Volumes per atom of crystals of space group I4/mmm that contain selenium

Below are volumes per atom of 8 crystals of space group I4/mmm that contain selenium. We calculated them with Quantum ESPRESSO at the LDA level. The mean atomic mass follows directly from each formula.

```
crystal	volume per atom (Å³)	mean atomic mass (u)
Al2SeO2	11.89	33.0
Sc2SeO2	13.91	40.2
Ga2SeO2	12.77	50.1
Nb2Se5	38.20	83.0
Bi2SeO2	17.79	105.8
Sn3PbTe2Se2	28.46	122.1
Pb5SeS4	25.43	124.3
SnPb4Se5	27.06	134.2
```

In this table, mean atomic mass and volume per atom tend to rise together. Pb5SeS4 and Nb2Se5 go against this tendency. Pb5SeS4 has the higher mean atomic mass (124.3 u against 83.0 u), but its volume per atom is smaller (25.43 Å³ against 38.20 Å³). The volume per atom ranges from 11.89 Å³ for Al2SeO2 to 38.20 Å³ for Nb2Se5. The 4 crystals that contain oxygen have a mean volume per atom of 14.09 Å³. The others average 29.79 Å³.